## Band gaps of crystals that contain sulfur

The band gaps listed here for 8 crystals that contain sulfur are calculated values (optB88-vdW, SIESTA). Structures were relaxed beforehand with PBE. The mean atomic mass is given by the formula rather than calculated.

```
crystal            band gap (eV)  mean atomic mass (u)
NaCuH2S2 (Pccm)              1.7                  25.4
Ta3NbS10 (P4mm)              0.0                  68.3
GeSeS (Cc)                   1.7                  61.2
CoAuAs2S2 (P2_1)             0.0                  78.3
La2MoSbS2 (P-4m2)            0.0                  93.3
SiGeTeS3 (P1)                1.4                  54.1
ZnCdC2S6 (R-3)               0.6                  39.4
NaS (P-62m)                  0.9                  27.5
```

On the whole, the band gap is smaller for crystals whose mean atomic mass is higher. The tendency fails for GeSeS compared with NaS. Its mean atomic mass is higher (61.2 u against 27.5 u), but its band gap is larger (1.7 eV against 0.9 eV).